Calculations with PET-OMat-S in UPET provide the distance to the site's neighbours and change in volume per atom of 14 point defects in crystals that contain tin, which are set out in the table below.

```
crystal    crystal structure                      defect  mean distance to neighbours (Å)  change in volume (%)
Ge7Sn                    R3m  Ga-doped, cell of 32 atoms                           2.4663                  -1.7
SnO2                      P1                     6.25% N                           2.0991                   0.5
Fe2GeSn                P-6m2                    16.7% Ga                           2.6438                  -2.1
WSnO5                     Pm  Ta-doped, cell of 28 atoms                           2.0190                   0.5
Si3Sn2C5                P3m1   B-doped, cell of 30 atoms                           2.0281                   1.5
Fe3Sn               P6_3/mmc  Ni-doped, cell of 24 atoms                           2.6823                  -0.2
Ca2Sn3O8                C2/m  Ga-doped, cell of 26 atoms                           2.0382                  -1.9
Pt2Sn3              P6_3/mmc                    16.7% Ga                           3.0063                  -3.3
Sn3N4                 P6_3/m   C-doped, cell of 28 atoms                           2.1170                   1.2
SnS2                I4_1/amd  Ca-doped, cell of 24 atoms                           2.8411                   4.7
Ti5Sn3              P6_3/mcm  Pb-doped, cell of 32 atoms                           2.9694                   0.5
SnSe               rock salt                      25% Bi                           3.0478                   1.9
K2SnAs2S6                P-3  Mg-doped, cell of 33 atoms                           2.4817                  -1.4
Si4Sn                   R-3m  Mg-doped, cell of 30 atoms                           2.6542                   1.9
```

Of all the crystals listed, Ca-doped SnS2 shows the largest change in volume per atom (4.7 %), while the smallest change in volume per atom belongs to Pt2Sn3 with 16.7% Ga (-3.3 %). In this table, the distance to the site's neighbours and the change in volume per atom do not appear to be related in any clear way. Although the distance to the site's neighbours of Fe2GeSn with 16.7% Ga (2.6438 Å) is almost identical to that of Mg-doped Si4Sn (2.6542 Å), the two differ markedly in change in volume per atom, with -2.1 % against 1.9 %.